This entry recorded the change in volume per atom, substitution energy and distance to the site's neighbours of 6 silicon-doped crystals that contain phosphorus. All values were calculated at the PET-OMat-S level with UPET 0.3.1.

```
crystal     crystal structure                                                                 defect  change in volume (%)  substitution energy (eV)  mean distance to neighbours (Å)
Hf2Ru2AsP                 P-6                                             Si-doped, cell of 36 atoms                -0.269                      -0.4                           2.6508
Ta2AsP                   Imm2                                             Si-doped, cell of 36 atoms                 0.367                       1.4                           2.5854
Ga7Sb3As3P                 P1                                             Si-doped, cell of 28 atoms                -0.122                       0.9                           2.5041
GaP                  wurtzite  Si-doped, +0.75% biaxial strain in the (0001) plane, cell of 36 atoms                -0.352                       0.7                           2.3100
InBP2                     R3m                                             Si-doped, cell of 28 atoms                -2.508                      -0.9                           2.2740
AlBP2                   P-4m2                                             Si-doped, cell of 32 atoms                 0.268                       1.4                           2.0802
```

Of the crystals listed, Si-doped Ta2AsP had the largest change in volume per atom, 0.367 %, and Si-doped InBP2 had the smallest change in volume per atom, -2.508 %. The crystals with the larger change in volume per atom generally also had the higher substitution energy. Compared with Si-doped GaP, Si-doped Hf2Ru2AsP had a larger change in volume per atom, -0.269 % against -0.352 %, but a lower substitution energy, -0.4 eV against 0.7 eV, contrary to the tendency. The defects were taken as neutral, and their energies were given for atoms exchanged with the pure elements.